## Table of change in volume per atom, distance to the site's neighbours and maximum gap near the Fermi level for rhenium-doped crystals

The change in volume per atom, distance to the site's neighbours and maximum gap near the Fermi level given here for 6 rhenium-doped crystals are results of r2SCAN+D3(BJ) calculations carried out with the unnamed code.

| crystal | crystal structure | defect | change in volume (%) | mean distance to neighbours (Å) | max. gap near the Fermi level (eV) |
|---|---|---|---|---|---|
| WMo3Se3S5 | Pm | Re-doped, cell of 24 atoms | -0.08 | 2.4083 | 0.7 |
| GaP | zinc blende | Re-doped, cell of 32 atoms | -0.24 | 2.2863 | 0.9 |
| Ta2O5 | Cmmm | Re-doped, cell of 28 atoms | -0.60 | 1.9469 | 1.1 |
| ZrO2 | P4_2/nmc | Re-doped, cell of 48 atoms | -0.99 | 1.9871 | 2.1 |
| SnS2 | Fd-3m | Re-doped, cell of 24 atoms | -1.07 | 2.4254 | 0.5 |
| InSe | P-6m2 | Re-doped, cell of 32 atoms | -1.46 | 2.4578 | 0.3 |

- The largest distance to the site's neighbours in the table is found for Re-doped InSe (2.4578 Å), the smallest for Re-doped Ta2O5 (1.9469 Å).
- Where the maximum gap near the Fermi level is larger, the distance to the site's neighbours is usually smaller.
- Re-doped ZrO2 does not follow this tendency. Compared with Re-doped Ta2O5, it has the larger maximum gap near the Fermi level (2.1 eV against 1.1 eV), but the larger distance to the site's neighbours (1.9871 Å against 1.9469 Å).